Table of electron affinity, band gap, surface energy and mean nearest-neighbour distance for films with (100) faces

The electron affinity, band gap, surface energy and mean nearest-neighbour distance of 8 films with (100) faces were calculated with r2SCAN+D3(BJ)-ATM, using the unnamed code, and are given in the table.

```
crystal            crystal structure    film  electron affinity (eV)  band gap (eV)  surface energy (J/m²)  mean nearest-neighbour distance (Å)
AgSbS(100)                      Pnma  12.3 Å                    4.36            0.5                   0.39                                2.450
SrHfO3(100)                     Pnma   5.8 Å                    1.44            3.7                   1.44                                2.074
SrCl2(100)                      Pnnm  16.5 Å                    2.01            5.7                   0.36                                2.857
MgGeN2(100)                   Pna2_1   5.5 Å                    3.21            1.9                   1.88                                1.819
SrAlGaSe4(100)                P4/nbm  15.3 Å                    3.84            2.5                   0.36                                2.514
HfO2(100)                   P4_2/nmc   9.0 Å                    1.56            3.7                   1.88                                2.050
Sr2ZnCu2S2O2(100)             I4/mmm   4.0 Å                    1.58            0.4                   1.00                                2.202
GaCuS2(100)                   Pmn2_1   5.7 Å                    4.34            1.1                   0.55                                2.212
```

For the 3 crystals that contain oxygen, mean surface energy is 1.44 J/m². For all others it is 0.71 J/m². Surface energy tends to be lower where mean nearest-neighbour distance is larger.